## Computed lattice parameter c, elastic constant C33 and transverse speed of sound of selected crystals with the wurtzite structure

This table gives calculated values of the lattice parameter c, elastic constant C33 and transverse speed of sound for 14 crystals with the wurtzite structure. All calculations were carried out with PET-MAD-S 1.6 in UPET.

```
crystal,c (Å),C33 (GPa),transverse speed of sound (km/s)
HgSe,7.20,77.43,1.332
CdTe,7.59,64.86,1.533
WC,5.95,542.23,1.692
CdS,6.74,90.25,1.774
MgTe,7.47,59.32,1.896
InSb,7.61,86.33,1.905
ZnTe,7.09,95.07,2.069
ZnSe,6.57,116.95,2.325
BeTe,6.58,123.39,2.702
ZnS,6.24,142.54,2.833
GaP,6.34,179.19,3.490
SiGe,6.48,180.11,3.542
AlN,4.98,357.99,6.219
BN,4.21,1021.65,10.367
```

The elastic constant C33 ranges from 59.32 GPa for MgTe to 1021.65 GPa for BN. Crystals with a higher elastic constant C33 tend to have a smaller lattice parameter c, although the trend is not perfect. InSb and MgTe go against this tendency. The elastic constant C33 is higher for InSb (86.33 GPa) than for MgTe (59.32 GPa), whereas the lattice parameter c of InSb, 7.61 Å, is larger than that of MgTe, 7.47 Å. A further exception is SiGe compared with ZnS: SiGe has the higher elastic constant C33 (180.11 GPa against 142.54 GPa), yet its lattice parameter c is larger (6.48 Å against 6.24 Å). The elastic constant C33 decreases steadily along the series ZnS 142.54 GPa, ZnSe 116.95 GPa, ZnTe 95.07 GPa, in which a single element is replaced by the next one down its group.